**Calculated volume per atom, effective electron mass and minimum direct gap for crystals of space group P-43m**

Here are 10 crystals of space group P-43m with their volume per atom, effective electron mass and minimum direct gap. These values come from LDA calculations run in GPAW.

```json
[
  {"crystal": "InB3N4", "volume per atom (Å³)": 7.77, "electron mass (mₑ)": 0.938, "minimum direct gap (eV)": 3.5},
  {"crystal": "GaAl3N4", "volume per atom (Å³)": 10.60, "electron mass (mₑ)": 0.428, "minimum direct gap (eV)": 3.4},
  {"crystal": "Na2Mg3Te4", "volume per atom (Å³)": 31.98, "electron mass (mₑ)": 0.178, "minimum direct gap (eV)": 2.1},
  {"crystal": "NbAg3S4", "volume per atom (Å³)": 24.81, "electron mass (mₑ)": 0.591, "minimum direct gap (eV)": 2.0},
  {"crystal": "Mg3PbSe4", "volume per atom (Å³)": 28.08, "electron mass (mₑ)": 0.906, "minimum direct gap (eV)": 1.7},
  {"crystal": "Mg3HgSe4", "volume per atom (Å³)": 25.89, "electron mass (mₑ)": 0.133, "minimum direct gap (eV)": 1.4},
  {"crystal": "Ga4AsP3", "volume per atom (Å³)": 20.61, "electron mass (mₑ)": 0.269, "minimum direct gap (eV)": 1.2},
  {"crystal": "Al4AsP3", "volume per atom (Å³)": 20.63, "electron mass (mₑ)": 0.291, "minimum direct gap (eV)": 1.1},
  {"crystal": "Ga3AlAs4", "volume per atom (Å³)": 22.34, "electron mass (mₑ)": 0.051, "minimum direct gap (eV)": 0.8},
  {"crystal": "Ga4As3P", "volume per atom (Å³)": 21.74, "electron mass (mₑ)": 0.045, "minimum direct gap (eV)": 0.8}
]
```

Minimum direct gap and effective electron mass broadly move in the same direction in this set: a larger minimum direct gap tends to come with a larger effective electron mass. For GaAl3N4 and Mg3PbSe4, the minimum direct gap is 3.4 eV and 1.7 eV, and the effective electron mass is 0.428 mₑ and 0.906 mₑ. Here the crystal with the larger minimum direct gap has the smaller effective electron mass, against the tendency. The largest effective electron mass in the table belongs to InB3N4 (0.938 mₑ). The smallest belongs to Ga4As3P (0.045 mₑ). The 4 crystals that contain arsenic have a mean effective electron mass of 0.164 mₑ, and the rest have a mean of 0.529 mₑ.